# Change in volume per atom and density of states near the Fermi level for point defects in crystals that contain calcium

Using VASP with PBEsol, we calculated the change in volume per atom and density of states near the Fermi level of 13 point defects in crystals that contain calcium, and the results are collected in the table.

| crystal | crystal structure | defect | change in volume (%) | DOS within 0.4 eV of the Fermi level (states/eV per atom) |
|---|---|---|---|---|
| CaGa | Cmcm | 12.5% Sn | 3.5 | 0.55 |
| Ca2Sc2P2C | P-6m2 | 25% Ge | 1.6 | 0.29 |
| CaPd2Ge2 | I4/mmm | Sr-doped, cell of 25 atoms | 1.1 | 0.52 |
| CaIn2 | Cmcm | 6.25% Pb, +1% biaxial strain in the (10-10) plane | 0.9 | 0.23 |
| CaPd2Si2 | I4/mmm | As-doped, cell of 25 atoms | 0.8 | 0.50 |
| CaNi4Si2Pb | P-6m2 | Cu-doped, cell of 32 atoms | 0.4 | 0.58 |
| CaCuP | P6_3/mmc | S-doped, cell of 24 atoms | 0.2 | 0.32 |
| CaNiGeH | P4/nmm | 25% Ga | 0.0 | 0.38 |
| Ca2AlCd2As | P-6 | Ge-doped, cell of 36 atoms | -0.4 | 0.27 |
| CaHfAs2 | R-3m | W-doped, −0.5% biaxial strain in the (0001) plane, cell of 28 atoms | -0.6 | 0.30 |
| CaCdPb | P-62m | 11.1% Sc | -1.1 | 0.27 |
| CaPbBi2 | P4/mmm | 12.5% Ag | -1.6 | 0.48 |
| CaMg2 | P6_3/mmc | Sc-doped, cell of 36 atoms | -1.6 | 0.71 |

In this set, knowing the change in volume per atom of a crystal says little about its density of states near the Fermi level. At 0.71 states/eV per atom, the density of states near the Fermi level of Sc-doped CaMg2 is the highest listed. CaIn2 with 6.25% Pb sits at the other end with 0.23 states/eV per atom.